Calculation of volume per atom and density for crystals that contain tungsten

Calculations were carried out with MACE at the MACE-MPA-0 level for 11 crystals that contain tungsten. The volume per atom and density obtained are listed below. Unlike the other quantities, the mean atomic mass follows from the composition alone and was not obtained from the calculations.

```
crystal     structure  mean atomic mass (u)  volume per atom (Å³)  density (g/cm³)
V3WSi8           Immm                  46.8                  13.0             6.00
VW4Si9Ge         I4mm                  74.1                  13.6             9.06
TaWSi4           C2/m                  79.5                  14.0             9.46
W3Mo5N8          P3m1                  71.5                   9.9            11.95
WSn2           P6_422                 140.4                  19.3            12.07
Ti2Cu3IrW2       I4mm                 105.8                  14.4            12.19
Al4Pt2W3         C222                 116.6                  15.1            12.80
Hf2WC3         I4/mmm                  96.1                  11.7            13.63
NbW4C5          P-6m2                  88.8                  10.5            14.05
WMo         CsCl type                 139.9                  15.8            14.67
AgW4             Fmmm                 168.6                  16.3            17.21
```

A higher mean atomic mass is, in most cases, accompanied by a larger volume per atom. Not every pair fits. For Hf2WC3 the mean atomic mass is 96.1 u and the volume per atom is 11.7 Å³. For VW4Si9Ge they are 74.1 u and 13.6 Å³. The volume per atom of Hf2WC3 is smaller, although its mean atomic mass is higher. The volume per atom ranges from 9.9 Å³ for W3Mo5N8 to 19.3 Å³ for WSn2.